## Table of shear modulus, longitudinal speed of sound and mean nearest-neighbour distance for crystals of four elements

Calculated data: shear modulus, longitudinal speed of sound and mean nearest-neighbour distance of 12 crystals of four elements. Method: HSE06. Program: unnamed code.

```json
[
  {"crystal": "Si3Ge2SnN8 (Pm)", "shear modulus (GPa)": 85.0, "longitudinal speed of sound (km/s)": 8.30, "mean nearest-neighbour distance (Å)": 1.77},
  {"crystal": "Ti3GeN4O2 (P1)", "shear modulus (GPa)": 36.3, "longitudinal speed of sound (km/s)": 6.89, "mean nearest-neighbour distance (Å)": 1.81},
  {"crystal": "Ag2AsPN4 (I-4)", "shear modulus (GPa)": 72.1, "longitudinal speed of sound (km/s)": 6.33, "mean nearest-neighbour distance (Å)": 1.85},
  {"crystal": "TaNbIn2O8 (P2)", "shear modulus (GPa)": 74.0, "longitudinal speed of sound (km/s)": 6.30, "mean nearest-neighbour distance (Å)": 1.95},
  {"crystal": "Ca2AlRuO6 (Fm-3m)", "shear modulus (GPa)": 111.7, "longitudinal speed of sound (km/s)": 8.57, "mean nearest-neighbour distance (Å)": 2.03},
  {"crystal": "AlB2SbAs2 (P3m1)", "shear modulus (GPa)": 74.1, "longitudinal speed of sound (km/s)": 6.36, "mean nearest-neighbour distance (Å)": 2.20},
  {"crystal": "Ti6AlSnC2 (Fm-3m)", "shear modulus (GPa)": 88.3, "longitudinal speed of sound (km/s)": 7.44, "mean nearest-neighbour distance (Å)": 2.26},
  {"crystal": "Zn2CdCo6Si3 (Cmmm)", "shear modulus (GPa)": 101.1, "longitudinal speed of sound (km/s)": 6.25, "mean nearest-neighbour distance (Å)": 2.37},
  {"crystal": "Ti4Ni3PtGe4 (P-43m)", "shear modulus (GPa)": 86.5, "longitudinal speed of sound (km/s)": 6.05, "mean nearest-neighbour distance (Å)": 2.45},
  {"crystal": "Al4CoNi2Rh (Pmmm)", "shear modulus (GPa)": 93.2, "longitudinal speed of sound (km/s)": 6.82, "mean nearest-neighbour distance (Å)": 2.48},
  {"crystal": "Zr3TiNi4Ge4 (P-43m)", "shear modulus (GPa)": 91.1, "longitudinal speed of sound (km/s)": 6.16, "mean nearest-neighbour distance (Å)": 2.49},
  {"crystal": "Zr2Ti2CuAg (P4mm)", "shear modulus (GPa)": 46.9, "longitudinal speed of sound (km/s)": 5.11, "mean nearest-neighbour distance (Å)": 2.80}
]
```

The mean nearest-neighbour distance of Zr2Ti2CuAg is 2.80 Å, the largest here. The mean nearest-neighbour distance of Si3Ge2SnN8 is 1.77 Å, the smallest here. A larger mean nearest-neighbour distance mostly goes with a lower longitudinal speed of sound in this table. Ti6AlSnC2 goes against this: its mean nearest-neighbour distance is larger than that of Ag2AsPN4 (2.26 Å against 1.85 Å), yet its longitudinal speed of sound is higher (7.44 km/s against 6.33 km/s). Ca2AlRuO6 and Ti3GeN4O2 also break the trend. Ca2AlRuO6 has the larger mean nearest-neighbour distance (2.03 Å against 1.81 Å), but its longitudinal speed of sound of 8.57 km/s is higher than the 6.89 km/s of Ti3GeN4O2.

Whether each crystal can be made is not shown by calculations like these. Some may exist only on paper.